For this table we took 10 crystals that contain oxygen and ran PBE calculations in VASP to get their band gap and mean nearest-neighbour distance.

| crystal | band gap (eV) | mean nearest-neighbour distance (Å) |
|---|---|---|
| NaVO3 (C2/c) | 3.18 | 1.832 |
| SnO2 (P6_422) | 1.82 | 1.950 |
| Ba2SrTi3O9 (P-3m1) | 1.73 | 2.164 |
| LiBiO3 (R-3c) | 0.55 | 1.969 |
| SrCaNb2O6 (P4/mmm) | 0.00 | 2.181 |
| Ba2NbPbO6 (P4/mmm) | 0.00 | 2.255 |
| KW3O9 (P6mm) | 0.00 | 2.031 |
| Cs2YTa2O8 (P4/mmm) | 0.00 | 2.299 |
| HfIrRu2O8 (Pmmm) | 0.00 | 1.996 |
| CdHgO2 (P4/mmm) | 0.00 | 2.425 |

When we lined up mean nearest-neighbour distance against band gap, the crystals with a larger mean nearest-neighbour distance mostly had a smaller band gap, though not in every case. An exception we marked was Ba2SrTi3O9. Its mean nearest-neighbour distance of 2.164 Å was larger than the 1.996 Å of HfIrRu2O8, but its band gap of 1.73 eV came out larger than the 0.00 eV of HfIrRu2O8. The mean nearest-neighbour distance alone did not settle the band gap. Ba2SrTi3O9 at 2.164 Å and SrCaNb2O6 at 2.181 Å were close in mean nearest-neighbour distance, yet their band gaps were 1.73 eV and 0.00 eV. Of all the crystals, CdHgO2 had the largest mean nearest-neighbour distance, 2.425 Å, and NaVO3 had the smallest mean nearest-neighbour distance, 1.832 Å.

Band gaps from PBE tend to be smaller than the measured ones. These calculations could not show whether every one of these crystals can actually be made. Some exist only on paper.